**Calculated band gaps for crystals of space group Cm**

I ran MS2 calculations in VASP for 9 crystals of space group Cm. The table gives their band gaps. Before these calculations, the structures were relaxed with PBE. Unlike the other columns, the mean atomic mass is fixed by the formula.

```
crystal     band gap (eV)  mean atomic mass (u)
Al3Ga2InP6           1.88                    43
Hf5Nb                0.00                   164
SiGe11               0.29                    69
Ge2SnSe3             0.17                    83
Ge11Sn               0.00                    76
MnH4BrClO2           2.89                    23
GaInBSb3             0.00                    93
Al3GaB2P6            1.15                    30
TaNbP2               0.00                    84
```

Mean atomic mass and band gap mostly move in opposite directions. Where the mean atomic mass is higher, the band gap is usually smaller. Al3Ga2InP6 is one case that doesn't fit. Its mean atomic mass of 43 u is higher than the 30 u of Al3GaB2P6. Its band gap of 1.88 eV is larger than the 1.15 eV of Al3GaB2P6.